### Crystals that contain calcium: lattice thermal conductivity at 300 K, mean nearest-neighbour distance and density

Table lists 9 crystals that contain calcium with lattice thermal conductivity at 300 K, mean nearest-neighbour distance and density, calculated with PET-OMat-S in UPET.

<table>
<tr><th>crystal</th><th>lattice thermal conductivity at 300 K (W/(m K))</th><th>mean nearest-neighbour distance (Å)</th><th>density (g/cm³)</th></tr>
<tr><td>CaSiO3 (R-3c)</td><td>5.7</td><td>1.748</td><td>2.71</td></tr>
<tr><td>CaSe (rock salt)</td><td>13.0</td><td>2.984</td><td>3.72</td></tr>
<tr><td>BaCaLi2Bi2 (P-3m1)</td><td>2.2</td><td>3.091</td><td>5.64</td></tr>
<tr><td>CaTe (rock salt)</td><td>8.6</td><td>3.200</td><td>4.25</td></tr>
<tr><td>BaCaLi2Sb2 (P-3m1)</td><td>2.1</td><td>3.028</td><td>4.26</td></tr>
<tr><td>CaCO3 (R-3c)</td><td>4.3</td><td>1.517</td><td>2.62</td></tr>
<tr><td>CaMg2Sb2 (P-3m1)</td><td>4.3</td><td>2.952</td><td>3.82</td></tr>
<tr><td>Ca2SnO4 (Imma)</td><td>10.4</td><td>2.156</td><td>4.12</td></tr>
<tr><td>CaSb2O6 (P-31m)</td><td>10.1</td><td>2.066</td><td>5.04</td></tr>
</table>

Lattice thermal conductivity at 300 K versus density: no discernible pattern. CaSe has the highest lattice thermal conductivity at 300 K in the table, 13.0 W/(m K). BaCaLi2Sb2 has the lowest, 2.1 W/(m K). Similar density, different lattice thermal conductivity at 300 K: CaTe (4.25 g/cm³, 8.6 W/(m K)) and BaCaLi2Sb2 (4.26 g/cm³, 2.1 W/(m K)).